# Results for crystals of space group Pmmm that contain copper: volume per atom, lattice parameter b and density

For 12 crystals of space group Pmmm that contain copper, the table lists volume per atom, lattice parameter b and density. These are calculated values, obtained with PET-MAD-S 1.6 in UPET 0.3.1. The mean atomic mass isn't a calculated result, of course: it follows directly from the formula.

```
crystal      volume per atom (Å³)   b (Å)  density (g/cm³)  mean atomic mass (u)
CuPt3                       14.53  3.7679             18.5                   162
InCuAgIr                    15.55  3.8944             12.8                   120
Ta2AlCu                     15.54  3.9898             12.1                   113
AlCuAgPt                    14.43  3.8159             11.3                    98
Cu3Pt                       12.60  3.5961             12.7                    96
ZnGaCuSb2                   21.21  3.9691              6.9                    88
GaNi2Cu2Ag3                 13.68  3.9995              9.7                    80
Al3Co2CuW2                  13.20  3.8763              9.9                    79
NiCu3                       11.14  3.5445              9.3                    62
Sc2Cu3Ru3C2                 12.98  4.0798              7.8                    61
Ba2LaCu3O7                  13.72  3.9102              6.7                    55
Sr2InCu3O7                  12.18  3.8085              6.2                    46
```

On the whole, crystals with a higher mean atomic mass also have a larger volume per atom, though not without exceptions. Cu3Pt has a higher mean atomic mass than Ba2LaCu3O7 (96 u against 55 u), but its volume per atom, 12.60 Å³, is smaller than that of Ba2LaCu3O7, 13.72 Å³.